**Point defects in crystals that contain aluminium, calculated outward shift of the neighbours, maximum shift of a host atom and defect formation energy**

This section collects outward shift of the neighbours, maximum shift of a host atom and defect formation energy for 9 point defects in crystals that contain aluminium. All values are my own PET-OMat-S results from UPET.

| crystal | crystal structure | defect | mean outward shift of neighbours (Å) | max. shift of a host atom (Å) | defect formation energy (eV) |
|---|---|---|---|---|---|
| Al4GaAs4P | R3m | As vacancy (site 3 of 4), cell of 39 atoms | -0.173 | 0.33 | 3.61 |
| Al4Ga3InN8 | Pm | Ga-on-Al antisite (site 1 of 4), cell of 32 atoms | 0.051 | 0.06 | 1.83 |
| NbAlCo2 | Heusler | Nb-on-Co antisite, cell of 32 atoms | 0.066 | 0.07 | 1.91 |
| AlGa3AsP3 | R3m | Ga-on-P antisite, cell of 32 atoms | 0.087 | 0.15 | 2.58 |
| Al2Pt | antifluorite | Al-on-Pt antisite, cell of 24 atoms | 0.088 | 0.09 | 0.04 |
| AlIn2P3 | P-3m1 | P vacancy (next to 6 In), cell of 23 atoms | 0.099 | 0.10 | 0.02 |
| Al4CdP4Se | R3m | Al-on-P antisite (site 1 of 4), cell of 40 atoms | 0.184 | 0.22 | 3.44 |
| Al2GaInN4 | I-4 | Ga vacancy, cell of 39 atoms | 0.268 | 0.27 | 7.13 |
| AlGa3P2N2 | Cm | Al vacancy, cell of 31 atoms | 0.315 | 0.58 | 4.07 |

As a rule, a higher defect formation energy goes with a larger maximum shift of a host atom in this table, with some exceptions. The tendency does not hold for the Ga-on-Al antisite in Al4Ga3InN8 and the P vacancy in AlIn2P3. Although the Ga-on-Al antisite in Al4Ga3InN8 has the higher defect formation energy, 1.83 eV compared with 0.02 eV, its maximum shift of a host atom of 0.06 Å is smaller than the 0.10 Å of the P vacancy in AlIn2P3. The defect formation energy ranges from 0.02 eV for the P vacancy in AlIn2P3 to 7.13 eV for the Ga vacancy in Al2GaInN4. Taking only the 5 crystals that contain gallium, the mean defect formation energy is 3.84 eV, compared with 1.35 eV for all other entries. Each defect is neutral, and its energy assumes that atoms are exchanged with the pure elements.